## Crystals that contain gold: calculated density of states near the Fermi level, formation energy and volume per atom

The following table gives calculated values for the density of states near the Fermi level, formation energy and volume per atom of 19 crystals that contain gold. The calculations were carried out in SIESTA with LDA.

| crystal | DOS within 0.2 eV of the Fermi level (states/eV per atom) | formation energy (eV/atom) | volume per atom (Å³) |
|---|---|---|---|
| CuAg4AuSn2 (Amm2) | 0.3 | -0.002 | 17.2 |
| BeAu (R-3m) | 0.3 | 0.088 | 12.8 |
| Au3Pd (Cu3Au type) | 0.3 | -0.070 | 16.0 |
| SrAuO2 (P4/mmm) | 0.1 | -1.790 | 14.4 |
| LiMgAuSn (F-43m) | 0.2 | -0.463 | 17.4 |
| GaAu3 (Cu3Au type) | 0.4 | -0.064 | 16.5 |
| Li2AuAsTe4 (P-42m) | 0.4 | -0.154 | 28.9 |
| InAu3Sb (P2/m) | 0.4 | -0.002 | 21.2 |
| AlAuI4 (R-3m) | 0.8 | -0.613 | 30.1 |
| BeAu (P2_13) | 0.2 | -0.188 | 12.4 |
| ZnAu (CsCl type) | 0.2 | -0.252 | 14.9 |
| VAu4O4 (I-42m) | 0.3 | -0.875 | 14.5 |
| InAuSn2 (P4/mmm) | 0.4 | 0.051 | 22.7 |
| Au3PdSb (P2/m) | 0.4 | 0.041 | 18.8 |
| ScAuIN (R3m) | 0.0 | -0.873 | 18.0 |
| AuBi4 (Ccce) | 0.4 | 0.043 | 28.7 |
| Cu3Au (Cu3Au type) | 0.3 | -0.020 | 12.4 |
| InAuSn (I4/mmm) | 0.4 | -0.068 | 22.1 |
| AlAu2 (I4/mmm) | 0.2 | -0.392 | 15.9 |

There is a general tendency for the density of states near the Fermi level to be higher where the volume per atom is larger. Not every crystal fits this picture. For ScAuIN the volume per atom is 18.0 Å³, which is larger than the 12.8 Å³ of BeAu (R-3m), but for BeAu (R-3m) the density of states near the Fermi level is 0.3 states/eV per atom, and that of ScAuIN, 0.0 states/eV per atom, is lower.